# Crystals that contain arsenic, calculated density, mean nearest-neighbour distance, Debye temperature and minimum direct gap

For 13 crystals that contain arsenic, density, mean nearest-neighbour distance, Debye temperature and minimum direct gap were calculated with LDA using GPAW and are tabulated below.

```
crystal                density (g/cm³)  mean nearest-neighbour distance (Å)  elastic Debye temperature (K)  minimum direct gap (eV)
AlGaBAs3 (P3m1)                    4.8                                 2.25                         407.10                     0.32
NiAs2 (C2/c)                       7.0                                 2.26                         363.48                     0.52
FeAs2 (Pnnm)                       7.9                                 2.31                         548.76                     0.45
Al4AsP3 (Pmm2)                     2.8                                 2.36                         490.52                     1.30
TiCoAs (half-Heusler)              7.3                                 2.38                         517.29                     2.16
RuAs2 (Pnnm)                       8.5                                 2.42                         487.30                     0.79
GaAlAs2 (P3m1)                     4.6                                 2.44                         353.83                     0.74
AlIn2AsP2 (I-4m2)                  4.6                                 2.46                         321.16                     0.91
AlInAs2 (R3m)                      4.9                                 2.48                         300.39                     0.57
Ca3AsN (Pm-3m)                     3.4                                 2.52                         498.41                     0.57
In4AsP3 (I-42m)                    5.2                                 2.53                         286.48                     0.35
Al3Sb2As (I-4m2)                   4.2                                 2.55                         312.34                     0.89
RbMg4As2P (P4/mmm)                 3.2                                 2.73                         283.85                     1.15
```

Where the mean nearest-neighbour distance is larger, the Debye temperature is mostly lower. Compared with AlGaBAs3, TiCoAs has the larger mean nearest-neighbour distance (2.38 Å against 2.25 Å), yet its Debye temperature of 517.29 K is higher than the 407.10 K of AlGaBAs3. The mean nearest-neighbour distance hardly separates Ca3AsN (2.52 Å) from In4AsP3 (2.53 Å), while the Debye temperature does, at 498.41 K and 286.48 K. The mean Debye temperature is 302.68 K among the 3 crystals that contain indium and 426.29 K among the others.

Calculations of this kind cannot tell whether each crystal can be made, and some of them exist only on paper.